Work function, surface energy and mean nearest-neighbour distance of films with (11-20) faces that contain carbon

Table below has 14 films with (11-20) faces that contain carbon. Columns: work function, surface energy and mean nearest-neighbour distance. All values calculated with PBE in the unnamed code.

\begin{tabular}{lrrrrr}
\hline
crystal & crystal structure & film & work function (eV) & surface energy (J/m²) & mean nearest-neighbour distance (Å) \\
\hline
VSi3C4(11-20) & P3m1 & 4.7 Å & 4.84 & 2.4 & 1.832 \\
WSi3C4(11-20) & P3m1 & 4.7 Å & 4.77 & 2.3 & 1.838 \\
MoSiC2(11-20) & P3m1 & 9.4 Å & 4.51 & 1.9 & 1.901 \\
Si3SnC2(11-20) & P3m1 & 5.3 Å & 4.63 & 0.7 & 1.950 \\
WC(11-20) & wurtzite & 9.4 Å & 4.55 & 2.0 & 1.993 \\
HfNb2VC4(11-20) & R3m & 6.3 Å & 3.83 & 3.0 & 2.070 \\
HfNbW2C3(11-20) & R3m & 7.9 Å & 3.70 & 2.9 & 2.091 \\
Ti3WC4(11-20) & R-3m & 4.6 Å & 4.12 & 3.4 & 2.097 \\
TiTa2NbC4(11-20) & R3m & 7.9 Å & 3.89 & 3.3 & 2.128 \\
Hf3NbC4(11-20) & R-3m & 6.5 Å & 3.42 & 3.4 & 2.137 \\
TiTaAlC(11-20) & P-3m1 & 4.6 Å & 3.78 & 2.6 & 2.245 \\
HfNbAlC(11-20) & P-3m1 & 6.4 Å & 3.36 & 2.4 & 2.273 \\
TiNbInC(11-20) & P-6m2 & 4.7 Å & 3.77 & 2.1 & 2.289 \\
Zr2SnC(11-20) & P6\_3/mmc & 5.1 Å & 3.29 & 1.9 & 2.401 \\
\hline
\end{tabular}

Mean surface energy for the 4 crystals that contain silicon: 1.8 J/m². For the rest: 2.7 J/m². No clear link between surface energy and work function in this table.